**Computed band gap and ionisation energy of films with (10-10) faces**

The following 12 films with (10-10) faces were calculated with r2SCAN in VASP, and the table reports their band gap and ionisation energy. All calculations start from structures relaxed with PBEsol.

```
crystal         crystal structure                     film  band gap (eV)  ionisation energy (eV)
BeO(10-10)               wurtzite                   18.7 Å           6.50                    7.43
BaCl2(10-10)                    –  14 Å, Cl at the surface           5.24                    7.18
Ba3ICl5(10-10)                  –   14 Å, I at the surface           4.01                    6.67
MgS(10-10)                 P6_3mc                    6.9 Å           3.73                    6.52
LiAgCl2(10-10)               R-3m                    6.5 Å           1.75                    6.14
MgTe(10-10)              wurtzite                    4.0 Å           3.48                    6.06
GaN(10-10)               wurtzite                    5.5 Å           2.29                    5.95
MgO(10-10)               wurtzite                    8.6 Å           3.46                    5.68
Ga3As2P(10-10)             P6_3mc                   10.2 Å           1.27                    5.15
BP(10-10)                wurtzite                   11.0 Å           0.71                    5.15
InSb(10-10)              wurtzite                    4.0 Å           1.42                    5.00
SiGe(10-10)              wurtzite         16.9 Å, H-capped           0.86                    4.44
```

Crystals with a larger band gap tend to have a higher ionisation energy as well, although the trend is not without exceptions. One departure concerns MgO(10-10) and LiAgCl2(10-10). The band gap is 3.46 eV for MgO(10-10) and 1.75 eV for LiAgCl2(10-10), while the ionisation energy is 5.68 eV and 6.14 eV respectively, so the ionisation energy of MgO(10-10) is lower despite the larger band gap. Averaged over the 3 crystals that contain chlorine, the ionisation energy is 6.66 eV. The remaining crystals average 5.71 eV.